For 14 crystals of space group P4mm, the table reports minimum optical phonon frequency and volume per atom as obtained from calculations with PET-MAD-S 1.6. These calculations were carried out in UPET 0.3.1. The mean atomic mass requires no calculation beyond the formula of each crystal.

```
crystal      min. optical phonon at Γ (cm⁻¹)  mean atomic mass (u)  volume per atom (Å³)
PtRhMo2                                 56.9                122.47                15.032
Ge3Sb5                                  52.8                103.34                28.332
Cu2GeSbP                                33.6                 70.49                18.820
LiBiSe2                                 56.7                 93.47                25.424
La2Pd3IrPb4                            -45.7                161.81                23.979
Mg3Pb3Se4S2                           -126.4                 89.54                24.727
Li2Ag2TeSe                             -54.0                 72.70                20.588
Na2Ag2TeSe                              50.2                 78.05                23.751
WMoSe6                                 -35.6                 94.20                32.172
ZnAlGe                                  32.3                 55.00                17.465
K2Ag2TeSe                               38.3                 83.42                28.244
CsY2AsC                                 46.9                 79.53                34.832
RbNbO3                                 110.4                 45.27                16.309
TiGeO3                                -126.0                 33.70                12.770
```

The minimum optical phonon frequency ranges from -126.4 cm⁻¹ for Mg3Pb3Se4S2 to 110.4 cm⁻¹ for RbNbO3. The minimum optical phonon frequency and the mean atomic mass do not appear to be related in any clear way in these data. Moving one element down its group gives the series Li2Ag2TeSe -54.0 cm⁻¹, Na2Ag2TeSe 50.2 cm⁻¹, K2Ag2TeSe 38.3 cm⁻¹. The minimum optical phonon frequency rises at some steps and falls at others.

The table lists imaginary phonon frequencies as negative numbers. Any such value indicates that the structure is not stable as it stands.